We report the transverse speed of sound, lattice parameter c, bulk modulus and estimated Vickers hardness of 7 crystals of space group P31m that contain arsenic, calculated at the r2SCAN level with the unnamed code.

```json
[
  {"crystal": "GaIn5As6", "transverse speed of sound (km/s)": 2.36, "c (Å)": 6.998, "bulk modulus (GPa)": 59.5, "estimated Vickers hardness (GPa)": 4.62},
  {"crystal": "AlGa2In3As6", "transverse speed of sound (km/s)": 2.60, "c (Å)": 6.860, "bulk modulus (GPa)": 63.6, "estimated Vickers hardness (GPa)": 5.29},
  {"crystal": "Al3In3SbAs3P2", "transverse speed of sound (km/s)": 2.79, "c (Å)": 6.858, "bulk modulus (GPa)": 66.5, "estimated Vickers hardness (GPa)": 5.29},
  {"crystal": "AlGa2In3As3P3", "transverse speed of sound (km/s)": 2.83, "c (Å)": 6.758, "bulk modulus (GPa)": 68.9, "estimated Vickers hardness (GPa)": 5.72},
  {"crystal": "Al3Ga2InAs6", "transverse speed of sound (km/s)": 3.01, "c (Å)": 6.662, "bulk modulus (GPa)": 71.5, "estimated Vickers hardness (GPa)": 6.29},
  {"crystal": "Al5GaAs6", "transverse speed of sound (km/s)": 3.34, "c (Å)": 6.590, "bulk modulus (GPa)": 75.3, "estimated Vickers hardness (GPa)": 6.67},
  {"crystal": "In6AsN5", "transverse speed of sound (km/s)": 2.69, "c (Å)": 5.930, "bulk modulus (GPa)": 118.8, "estimated Vickers hardness (GPa)": 7.30}
]
```

Across the table, the lattice parameter c spans from 5.930 Å in In6AsN5 up to 6.998 Å in GaIn5As6. The bulk modulus and the lattice parameter c place the crystals in strictly opposite orders.